## Calculated maximum atomic spin moment and work function of films that contain lanthanum

For 13 films that contain lanthanum, the table gives maximum atomic spin moment and work function as calculated with PBEsol in VASP 6.6.1.

```
crystal	crystal structure	film	max. spin moment of an atom (μB)	work function (eV)
LaCo2As2(101)	I4/mmm	3.7 Å	0.4	4.625
La2Co3(110)	Cmce	6.4 Å	1.3	3.094
LaCeMg2(110)	Heusler	5.4 Å	0.7	3.470
LaMnSi(100)	P4/nmm	10.0 Å	2.1	2.891
LaCeAsN(11-20)	–	8 Å, La at the surface	0.6	2.427
LaMnSi2(001)	Cmcm	8.0 Å	2.8	3.678
LaFeGe3(100)	I4mm	8.6 Å	2.0	3.955
LaPrMn2As2(100)	–	8 Å, Pr at the surface	2.1	2.902
LaMnAs(100)	–	8 Å, La at the surface	1.9	2.723
LaMnRuSi2(100)	I-4m2	4.1 Å	3.3	3.670
La2GdP3(001)	–	8 Å, La at the surface	6.8	3.199
LaGdPt6(111)	–	9 Å, La at the surface	6.8	3.561
La2MnGa6(111)	–	10 Å, Ga at the surface	2.5	3.905
```

Averaged over the 4 crystals that contain arsenic, the maximum atomic spin moment is 1.2 μB, against 3.1 μB for the others. Here the work function says little about the maximum atomic spin moment.